The table lists the density of states near the Fermi level and change in volume per atom of 16 point defects in crystals that contain aluminium, which we calculate with PBEsol in GPAW 26.7.0.

| crystal | crystal structure | defect | DOS within 0.4 eV of the Fermi level (states/eV per atom) | change in volume (%) |
|---|---|---|---|---|
| Al5Rh2Ru3 | C2/m | 20% Sn | 0.29 | 4.86 |
| TiCr3Al2C2 | P3m1 | 16.7% Nb | 0.68 | 4.11 |
| AlFeCo2 | P4/mmm | 25% Mo | 0.69 | 2.49 |
| AlRh | CsCl type | 25% Pt | 0.44 | 2.31 |
| Al3NiPtRh | P4mm | Cd-doped, cell of 24 atoms | 0.38 | 1.78 |
| Al3Cu3AgPt5 | P2/m | 20% Au | 0.28 | 1.78 |
| YAl3 | Cu3Au type | Pb-doped, cell of 32 atoms | 0.34 | 1.77 |
| TiAl3 | C2/m | Hf-doped, cell of 24 atoms | 0.58 | 1.57 |
| CaAl2Si2 | P-3m1 | 16.7% Ga | 0.24 | 1.18 |
| Al2CuIr | P6_3mc | Au-doped, cell of 32 atoms | 0.37 | 0.79 |
| Al7Co | P-6m2 | Cu-doped, cell of 32 atoms | 0.46 | 0.28 |
| V2AlC | P6_3/mmc | Ga-doped, cell of 32 atoms | 0.55 | -0.07 |
| AlCu | WC type | Co-doped, cell of 36 atoms | 0.22 | -0.77 |
| AlWN2 | P3m1 | 25% Co | 0.49 | -0.88 |
| BaSrAlGa3 | P3m1 | Na-doped, cell of 24 atoms | 0.57 | -1.02 |
| HfAl3 | I4/mmm | 25% Ta | 0.32 | -1.88 |

The density of states near the Fermi level is highest for AlFeCo2 with 25% Mo, at 0.69 states/eV per atom, and lowest for Co-doped AlCu, at 0.22 states/eV per atom. The change in volume per atom does not follow the density of states near the Fermi level in any clear way across these crystals.